Here we report calculated elastic constant C11, volume per atom and density for 18 crystals that contain gallium. All values come from MACE-MPA-0 calculations run in MACE.

| crystal | C11 (GPa) | volume per atom (Å³) | density (g/cm³) |
|---|---|---|---|
| GaCoRe2 (Heusler) | 250.7 | 13.63 | 15.3 |
| La2GaInNi8 (P-6m2) | 173.1 | 15.64 | 8.2 |
| Nb3Ga2Fe3C2 (P-4m2) | 321.1 | 13.33 | 7.6 |
| Al2Ga2CoAu (R-3m) | 141.8 | 17.17 | 7.2 |
| MgGa6Pd (P4/mmm) | 59.8 | 18.96 | 6.0 |
| AlGaIn2N4 (P-42m) | 181.2 | 13.32 | 6.0 |
| AlGa3Cu4O8 (P-3m1) | 214.6 | 11.16 | 5.8 |
| ScGa2InO6 (P-3m1) | 256.6 | 11.68 | 5.6 |
| Ga3InSb4 (P3m1) | 78.7 | 31.30 | 5.4 |
| Ga4InSb5 (I-4) | 73.3 | 30.98 | 5.4 |
| Ga2FeTe4 (P-42m) | 49.9 | 31.24 | 5.4 |
| GaCuBSe4 (I-4) | 66.8 | 21.04 | 5.2 |
| Li4ZnGaAg2 (R3m) | 86.4 | 15.71 | 5.0 |
| VGaC2 (P6_3mc) | 269.9 | 12.08 | 5.0 |
| Ga2AsP (P-4m2) | 136.7 | 22.20 | 4.6 |
| Al3Ga3As4N2 (P3m1) | 97.9 | 18.95 | 4.5 |
| GaCuS2 (R-3m) | 93.8 | 19.62 | 4.2 |
| Al4GaAs4P (R3m) | 139.9 | 22.89 | 3.7 |

The elastic constant C11 ranges from 49.9 GPa for Ga2FeTe4 to 321.1 GPa for Nb3Ga2Fe3C2. Crystals with a larger volume per atom mostly show a lower elastic constant C11, although not every pair need follow this. Compare Nb3Ga2Fe3C2 and AlGa3Cu4O8. Nb3Ga2Fe3C2 has the larger volume per atom, 13.33 Å³ against 11.16 Å³, yet the elastic constant C11 of Nb3Ga2Fe3C2, at 321.1 GPa, is higher than the 214.6 GPa of AlGa3Cu4O8. For Nb3Ga2Fe3C2 and AlGaIn2N4 the volume per atom is nearly the same, 13.33 Å³ and 13.32 Å³, whereas the elastic constant C11 differs clearly: 321.1 GPa for Nb3Ga2Fe3C2 and 181.2 GPa for AlGaIn2N4.